The maximum atomic spin moment and maximum gap near the Fermi level of 6 point defects in crystals that contain carbon are given below. Each value is a calculated result. The calculations used AM05 in VASP 6.6.1. The structures used here come from a relaxation with r2SCAN.

```
crystal  crystal structure                       defect  max. spin moment of an atom (μB)  max. gap near the Fermi level (eV)
CaCO3                 R-3c   Cl-doped, cell of 40 atoms                              0.35                                2.61
Na2PdC2              P-3m1   Rh-doped, cell of 30 atoms                              0.58                                0.42
MgCN2                 R-3m   In-doped, cell of 64 atoms                              0.34                                2.20
CuBC4N4              P-43m   Cd-doped, cell of 40 atoms                              0.04                                2.92
NaCNO                  R3m  N vacancy, cell of 51 atoms                              0.31                                4.28
AgBC4N4              P-43m   Se-doped, cell of 40 atoms                              0.34                                2.57
```

- The maximum atomic spin moment ranges from 0.04 μB to 0.58 μB. The low end is Cd-doped CuBC4N4. The high end is Rh-doped Na2PdC2.
- The maximum gap near the Fermi level mostly falls as the maximum atomic spin moment grows. A few crystals may break this pattern.
- Compare Cl-doped CaCO3 with In-doped MgCN2. The maximum atomic spin moment is larger for Cl-doped CaCO3, at 0.35 μB against 0.34 μB. The maximum gap near the Fermi level of Cl-doped CaCO3, 2.61 eV, is nevertheless larger than that of In-doped MgCN2, 2.20 eV.